The table below lists the volume per atom and formation energy of 12 crystals of two elements, as I calculated them with MACE-MPA-0 in MACE.

```json
[
  {"crystal": "Si9Sn (I-4m2)", "volume per atom (Å³)": 21.8, "formation energy (eV/atom)": 0.057},
  {"crystal": "SiGe5 (Imm2)", "volume per atom (Å³)": 22.8, "formation energy (eV/atom)": 0.008},
  {"crystal": "Ca2Si (P6_3/mmc)", "volume per atom (Å³)": 26.3, "formation energy (eV/atom)": -0.416},
  {"crystal": "NiRh7 (Im-3m)", "volume per atom (Å³)": 14.5, "formation energy (eV/atom)": 0.308},
  {"crystal": "W3Mo (Cmcm)", "volume per atom (Å³)": 15.9, "formation energy (eV/atom)": 0.000},
  {"crystal": "DyAl2 (cubic Laves)", "volume per atom (Å³)": 20.4, "formation energy (eV/atom)": -0.526},
  {"crystal": "Ge5Sn (P3m1)", "volume per atom (Å³)": 25.2, "formation energy (eV/atom)": 0.035},
  {"crystal": "CoNi5 (C2/m)", "volume per atom (Å³)": 10.9, "formation energy (eV/atom)": 0.001},
  {"crystal": "Ga4N (P-43m)", "volume per atom (Å³)": 16.2, "formation energy (eV/atom)": 0.075},
  {"crystal": "FeAs (Pnma)", "volume per atom (Å³)": 13.2, "formation energy (eV/atom)": -0.225},
  {"crystal": "TiCr2 (cubic Laves)", "volume per atom (Å³)": 13.5, "formation energy (eV/atom)": -0.109},
  {"crystal": "LuHf (WC type)", "volume per atom (Å³)": 25.2, "formation energy (eV/atom)": 0.089}
]
```

In this table the highest formation energy belongs to NiRh7, with 0.308 eV/atom, and the lowest formation energy to DyAl2, with −0.526 eV/atom. Knowing the formation energy of a crystal in this table tells little about its volume per atom.